Using VASP with r2SCAN, we obtained the maximum atomic spin moment, maximum gap near the Fermi level and maximum shift of a host atom of 7 point defects in crystals that contain nitrogen, listed in the table below.

| crystal | crystal structure | defect | max. spin moment of an atom (μB) | max. gap near the Fermi level (eV) | max. shift of a host atom (Å) |
|---|---|---|---|---|---|
| Al3InN4 | P-43m | N vacancy, cell of 31 atoms | 0.058 | 2.75 | 0.445 |
| NaNO2 | Imm2 | Na interstitial, cell of 33 atoms | 0.203 | 2.33 | 0.386 |
| AlN | zinc blende | Al vacancy, cell of 53 atoms | 0.466 | 2.08 | 0.204 |
| NaSi2N3 | Cmc2_1 | N vacancy (3-fold site), cell of 35 atoms | 0.168 | 1.80 | 0.203 |
| Si3Ge3N8 | C2 | N vacancy (site 3 of 4), cell of 27 atoms | 0.219 | 1.18 | 0.280 |
| HfSi5N8 | I-4 | N vacancy (next to 2 Si), cell of 27 atoms | 0.179 | 1.14 | 0.327 |
| Y2ScAlN4 | R3m | Sc vacancy, cell of 31 atoms | 0.313 | 0.49 | 0.145 |

Of all entries, the N vacancy in Al3InN4 has the largest maximum gap near the Fermi level, 2.75 eV, and the Sc vacancy in Y2ScAlN4 the smallest, 0.49 eV. The table shows a tendency for the maximum shift of a host atom to rise along with the maximum gap near the Fermi level. The Al vacancy in AlN and the N vacancy in HfSi5N8 go against this tendency. The Al vacancy in AlN has the larger maximum gap near the Fermi level (2.08 eV against 1.14 eV), yet its maximum shift of a host atom, 0.204 Å, is smaller than that of the N vacancy in HfSi5N8, 0.327 Å.